The density of states near the Fermi level, density and formation energy of crystals that contain arsenic

For 12 crystals that contain arsenic, we calculated the density of states near the Fermi level, density and formation energy with PBEsol in the unnamed plane-wave code, and the results are listed in the table.

```
crystal,structure,DOS within 0.2 eV of the Fermi level (states/eV per atom),density (g/cm³),formation energy (eV/atom)
Co3As,Pm-3n,1.52,9.3,0.07
Mo2AsP,P-6m2,0.43,8.3,-0.53
CuPbAs,P4_2/mmc,0.22,7.4,0.28
SrNiAgAs2,I-4m2,0.37,7.0,-0.49
SrFe2As2,I4/mmm,0.58,6.7,-0.60
CaFe2As2,I4/mmm,0.49,6.4,-0.60
Zn3Ge2As2O2,I4/mmm,0.07,6.3,-0.36
Ga2AsN,R3m,0.13,5.7,-0.09
Ga3InSb2As2,P3m1,0.04,5.5,-0.15
Ga5As2PN2,R3m,0.08,5.3,-0.15
CuGeAsS,R3m,0.09,5.1,-0.22
GaB4AsP4,R3m,0.09,3.9,-0.20
```

In most cases, going to a crystal with a higher density also brings a higher density of states near the Fermi level. A counterexample is CuPbAs, which has a higher density than CaFe2As2 (7.4 g/cm³ against 6.4 g/cm³) and still a density of states near the Fermi level that is lower (0.22 states/eV per atom against 0.49 states/eV per atom). Averaged over the 4 crystals that contain gallium, the density of states near the Fermi level is 0.09 states/eV per atom, compared with 0.47 states/eV per atom for the remaining ones. The highest density of states near the Fermi level in the table belongs to Co3As, at 1.52 states/eV per atom, and the lowest to Ga3InSb2As2, at 0.04 states/eV per atom.